## Maximum atomic spin moment and gap between filled and empty levels computed for point defects in crystals that contain lithium

Calculated maximum atomic spin moment and gap between filled and empty levels of 14 point defects in crystals that contain lithium (PBEsol, Quantum ESPRESSO).

```
crystal,crystal structure,defect,max. spin moment of an atom (μB),gap between filled and empty levels (eV)
LiBiO3,R3c,"Hf-doped, cell of 40 atoms",0.09,0.000
Li2TiSiO5,P4/nmm,"Li-on-Ti antisite, cell of 36 atoms",0.90,0.000
NaLi3H8N4,I-4,"Li vacancy (4-fold site), cell of 31 atoms",0.04,0.000
Li2MnN2,P-3m1,"O-doped, cell of 45 atoms",2.41,0.000
Li4CrMoO8,Amm2,"Mg-doped, cell of 28 atoms",0.59,0.000
NaLiTaNbO6,R3,"Cd-doped, cell of 40 atoms",0.08,0.019
Li2FeCoO4,R-3m,"Cd-doped, cell of 32 atoms",0.76,0.022
Li3BN2,I4_1/amd,"C-doped, cell of 24 atoms",0.20,0.077
LiNbO3,R-3,"Nb interstitial, cell of 41 atoms",0.11,0.089
CsLi2Cl3,Cmcm,"Cd-doped, cell of 24 atoms",0.22,0.352
LiC,Immm,"far pair of B dopants, cell of 32 atoms",0.13,0.428
LiTaGeO5,C2/c,"Co-doped, cell of 32 atoms",1.88,0.619
Li2MnF4,Cmmm,"Mn-on-Li antisite, cell of 28 atoms",3.90,0.752
Li2H2SeO5,P2_1,10% N,0.54,0.773
```

The largest maximum atomic spin moment belongs to the Mn-on-Li antisite in Li2MnF4, at 3.90 μB. The smallest maximum atomic spin moment belongs to the Li vacancy in NaLi3H8N4, at 0.04 μB. Here the gap between filled and empty levels says little about the maximum atomic spin moment.